## Calculated distance to the site's neighbours and change in volume per atom of point defects in crystals that contain cobalt

For each of 18 point defects in crystals that contain cobalt the table gives distance to the site's neighbours and change in volume per atom from MACE-MPA-0 calculations run in MACE.

| crystal | crystal structure | defect | mean distance to neighbours (Å) | change in volume (%) |
|---|---|---|---|---|
| FeCoSi4 | R-3m | Ga-doped, cell of 24 atoms | 2.519 | 3.2 |
| CoSe2 | Pa-3 | 12.5% Te | 2.525 | 3.1 |
| Fe3CoNi8 | Pmmm | 6.25% Au | 2.585 | 2.9 |
| Fe5CoRh4 | P4/m | 20% Pt | 2.752 | 2.2 |
| Co5Pd | P-6m2 | 20% Fe | 2.610 | 2.2 |
| AlCo2Si2 | P-3m1 | Pt-doped, cell of 30 atoms | 2.582 | 2.1 |
| MnGaCo2 | Heusler | Sn-doped, cell of 32 atoms | 2.562 | 1.7 |
| FeCo | CsCl type | 12.5% Ru | 2.523 | 1.7 |
| TiCo | CsCl type | Zr-doped, cell of 32 atoms | 2.678 | 1.3 |
| TaCo2 | cubic Laves | Ru-doped, cell of 24 atoms | 2.446 | 1.3 |
| CoS2 | Pa-3 | Cl-doped, cell of 24 atoms | 2.439 | 1.0 |
| Nb2CrCo3 | P6_3/mmc | 16.7% Zn | 2.454 | 0.7 |
| Co9Pd5 | P3m1 | 3.7% Fe | 2.609 | 0.3 |
| FeCo2Ge | Heusler | Ni-doped, cell of 32 atoms | 2.491 | 0.1 |
| YCo5 | P6/mmm | 3.33% Ni | 2.440 | 0.0 |
| AlFeCo2 | P4/mmm | 12.5% Ge | 2.495 | 0.0 |
| TaCo2Ag | P4/mmm | 25% V | 2.662 | -0.8 |
| Hf4Co7Ge6 | Im-3m | 25% Nb | 2.773 | -1.2 |

No crystal in the table exceeds Hf4Co7Ge6 with 25% Nb in distance to the site's neighbours (2.773 Å), and none falls below Cl-doped CoS2 (2.439 Å). No pattern connecting change in volume per atom and distance to the site's neighbours emerges from this table.